## Calculated Poisson's ratio and Young's modulus for crystals that contain selenium

The following table contains calculated values: the Poisson's ratio and Young's modulus of 7 crystals that contain selenium, obtained with PBEsol in Quantum ESPRESSO 7.5.

| crystal | structure | Poisson's ratio | Young's modulus (GPa) |
|---|---|---|---|
| Mg2TeSe | P-4m2 | 0.36 | 35.56 |
| Mg3Te2Se | I-4m2 | 0.36 | 33.90 |
| WSe3 | ReO3 type | 0.33 | 84.57 |
| AlInCdSe4 | I-4 | 0.27 | 46.76 |
| Ca4Se3S | Pm-3m | 0.23 | 90.06 |
| Ca3SeS2 | P-6m2 | 0.24 | 87.71 |
| MgZn3Se4 | Pm-3m | 0.29 | 99.69 |

The Young's modulus is highest for MgZn3Se4, at 99.69 GPa, and lowest for Mg3Te2Se, at 33.90 GPa. As the Young's modulus increases, the Poisson's ratio mostly decreases. Compare MgZn3Se4 with Ca3SeS2. The Young's modulus is higher for MgZn3Se4 (99.69 GPa, against 87.71 GPa), while the Poisson's ratio of MgZn3Se4 is higher (0.29, against 0.24).